The table lists formation energy, maximum zone-centre phonon frequency without LO shift, minimum optical phonon frequency and density for 14 crystals that contain tin. All values were calculated with PET-OMAD-S in UPET.

| crystal | structure | formation energy (eV/atom) | max. phonon at Γ, no LO shift (cm⁻¹) | min. optical phonon at Γ (cm⁻¹) | density (g/cm³) |
|---|---|---|---|---|---|
| Si4GeSnP8 | Pm | 0.08 | 531.35 | -145.8 | 3.125 |
| Al7Sn | P4/mmm | 0.07 | 289.33 | 77.6 | 3.647 |
| GeSn | wurtzite | 0.04 | 226.21 | 37.2 | 5.574 |
| MgSnTeSe | R3m | -0.67 | 198.26 | 74.8 | 5.583 |
| Ge3Sn5C2 | I-4m2 | 0.48 | 490.59 | 29.9 | 6.094 |
| Nb2Ge2SnC | I-4m2 | 0.23 | 698.71 | 49.5 | 6.418 |
| Na2HgSn | F-43m | -0.24 | 174.73 | 71.5 | 6.491 |
| GeSn4PbSe6 | C2/m | -0.42 | 159.38 | -42.3 | 6.575 |
| CdSnSe2 | P4/mmm | -0.45 | 133.42 | 37.7 | 6.692 |
| Tl2SnSe3 | P-1 | -0.34 | 240.93 | 16.6 | 7.221 |
| Ge2SnPb2C | I-4m2 | 0.70 | 401.90 | 33.3 | 7.393 |
| AgSnB | P6_3/mmc | 0.80 | 566.42 | -66.8 | 7.492 |
| AgAu2Sn | P-6m2 | 0.00 | 165.13 | 78.4 | 12.187 |
| Au2SnBi | P-6m2 | -0.12 | 153.24 | 55.1 | 12.556 |

- The maximum zone-centre phonon frequency without LO shift ranges from 133.42 cm⁻¹ for CdSnSe2 to 698.71 cm⁻¹ for Nb2Ge2SnC.
- There is a tendency here. A higher maximum zone-centre phonon frequency without LO shift mostly means a higher formation energy.
- The tendency does not hold for MgSnTeSe and Au2SnBi. The maximum zone-centre phonon frequency without LO shift is 198.26 cm⁻¹ for MgSnTeSe and 153.24 cm⁻¹ for Au2SnBi. The formation energy is -0.67 eV/atom for MgSnTeSe and -0.12 eV/atom for Au2SnBi, so lower for MgSnTeSe.
- Split the table in two. The 3 crystals that contain carbon have a mean maximum zone-centre phonon frequency without LO shift of 530.40 cm⁻¹. The rest have a mean of 258.04 cm⁻¹.

In this table, imaginary phonon frequencies are written as negative numbers. If any are present, the structure is not stable in this form.